Young's modulus, elastic constant C33 and volume per atom of selected crystals of space group R-3

Here are Young's modulus, elastic constant C33 and volume per atom of 16 crystals of space group R-3. Every number comes from a SevenNet-0 calculation in SevenNet.

| crystal | Young's modulus (GPa) | C33 (GPa) | volume per atom (Å³) |
|---|---|---|---|
| SiSn3O8 | 271.6 | 399 | 10.478 |
| Ir3RuO8 | 252.6 | 385 | 9.953 |
| MgSiO3 | 274.4 | 305 | 9.078 |
| La2AlGaO6 | 199.8 | 294 | 11.660 |
| LuGaO3 | 169.2 | 254 | 11.807 |
| MnSiO3 | 181.4 | 251 | 9.880 |
| MgCoO3 | 122.3 | 193 | 9.681 |
| Sc2O3 | 186.9 | 193 | 12.582 |
| Li2NbBiO6 | 144.1 | 159 | 11.752 |
| NbGa10Mo | 31.9 | 155 | 16.498 |
| La2TiPbO6 | 96.6 | 136 | 15.388 |
| La3AlO6 | 101.2 | 128 | 15.508 |
| SiPbB2O6 | 143.5 | 124 | 10.729 |
| LiBiO3 | 42.2 | 89 | 13.059 |
| CsAuC2N2 | 11.9 | 26 | 31.471 |
| NaPF6 | 22.6 | 24 | 13.704 |

Elastic constant C33 tends to follow Young's modulus: the entries with a higher Young's modulus mostly show a higher elastic constant C33. The tendency breaks for SiPbB2O6 and NbGa10Mo. Although the Young's modulus of SiPbB2O6 (143.5 GPa) is higher than that of NbGa10Mo (31.9 GPa), the elastic constant C33 of SiPbB2O6 (124 GPa) is lower than that of NbGa10Mo (155 GPa). Another case of this kind concerns Sc2O3 and LuGaO3. Of the two, Sc2O3 has the higher Young's modulus, 186.9 GPa as opposed to 169.2 GPa, whereas its elastic constant C33 is lower: 193 GPa against 254 GPa for LuGaO3.